For 12 crystals of three elements, I calculated the minimum direct gaps with WC, using Quantum ESPRESSO 7.5. The values are collected below. Before these calculations, the structures were relaxed with a different method, HSE06. For clarity, the mean atomic mass is derived from the formula and is not a calculated result.

| crystal | structure | mean atomic mass (u) | minimum direct gap (eV) |
|---|---|---|---|
| MgSiO3 | Cmcm | 20 | 5.126 |
| SiGeO4 | I-4 | 27 | 4.933 |
| SiC2N4 | Pn-3m | 15 | 4.297 |
| Ba2SnO4 | I4/mmm | 65 | 3.096 |
| AlAgO2 | R-3m | 42 | 2.815 |
| Hf2CN4 | P-3m1 | 61 | 2.654 |
| SrSnO3 | Imma | 51 | 1.867 |
| ScCuS2 | I-42d | 43 | 1.371 |
| AlAgSe2 | R-3m | 73 | 1.232 |
| AlCuTe2 | I-42d | 86 | 1.071 |
| GaCuS2 | I-42d | 49 | 0.717 |
| GeSn4Te5 | I4 | 119 | 0.584 |

The minimum direct gap and the mean atomic mass broadly move in opposite directions. Crystals with a larger minimum direct gap mostly have a lower mean atomic mass. One departure from the trend: Ba2SnO4 has a larger minimum direct gap than ScCuS2 (3.096 eV versus 1.371 eV), while its mean atomic mass is higher (65 u versus 43 u). At the upper end of the minimum direct gap values is MgSiO3 with 5.126 eV. At the lower end is GeSn4Te5 with 0.584 eV. Averaged over the 3 crystals that contain silicon, the minimum direct gap is 4.785 eV. For the rest of the table the mean is 1.712 eV.